Below are 7 films that contain rubidium. The ionisation energy, band gap and surface energy in the table come from PBEsol calculations run in the unnamed plane-wave code.

| crystal | crystal structure | film | ionisation energy (eV) | band gap (eV) | surface energy (J/m²) |
|---|---|---|---|---|---|
| RbCd4As3(11-20) | R-3m | 4.5 Å | 4.08 | 1.0 | 0.407 |
| RbTlTe(010) | Pnma | 7.7 Å | 3.87 | 1.1 | 0.211 |
| Cs5RbCl6(10-10) | P-3m1 | 4.2 Å | 4.94 | 3.7 | 0.209 |
| Cs3RbI2Br2(10-10) | R-3m | 7.4 Å | 4.71 | 3.0 | 0.186 |
| RbBrO3(11-20) | R3m | 6.1 Å | 6.62 | 4.4 | 0.169 |
| Rb2SiI5Br(100) | I4mm | 11.8 Å | 5.56 | 0.4 | 0.086 |
| RbSbF6(11-20) | R-3 | 15.5 Å | 9.69 | 5.1 | 0.075 |

Of all entries, RbCd4As3(11-20) has the highest surface energy (0.407 J/m²), while the surface energy of RbSbF6(11-20) is lowest (0.075 J/m²). There is a tendency for the surface energy to be lower where the ionisation energy is higher. An exception to this is RbCd4As3(11-20) compared with RbTlTe(010). Its ionisation energy is higher (4.08 eV against 3.87 eV), and still its surface energy (0.407 J/m²) is higher than that of RbTlTe(010) (0.211 J/m²).